**Elastic constant C44 and Poisson's ratio of crystals of space group I4/mmm**

The table lists elastic constant C44 and Poisson's ratio for 12 crystals of space group I4/mmm, calculated with PET-OMat-S in UPET.

| crystal | C44 (GPa) | Poisson's ratio |
|---|---|---|
| Nb5W2 | 12.8 | 0.43 |
| ThRu2Sn2 | 31.4 | 0.39 |
| Co2NiAg | 75.6 | 0.36 |
| NaFe2Sb2 | 7.9 | 0.35 |
| NiAgSn | 36.8 | 0.35 |
| CoPtMo2 | 152.2 | 0.30 |
| HfTaGe | 68.9 | 0.30 |
| Hf4CN2 | 115.0 | 0.26 |
| Mn2Co3Pt2 | 142.2 | 0.25 |
| YAl8Co4 | 65.1 | 0.24 |
| Al2GaN3 | 241.7 | 0.22 |
| Cr2Al | 95.6 | 0.14 |

Nb5W2 has the highest Poisson's ratio in the table, 0.43. The lowest Poisson's ratio, 0.14, belongs to Cr2Al. In most cases, the elastic constant C44 decreases as the Poisson's ratio increases. Against this tendency, CoPtMo2 has a higher Poisson's ratio than YAl8Co4 (0.30 against 0.24) and still a higher elastic constant C44 (152.2 GPa against 65.1 GPa). The 3 crystals that contain aluminium have a mean Poisson's ratio of 0.20, the others one of 0.33.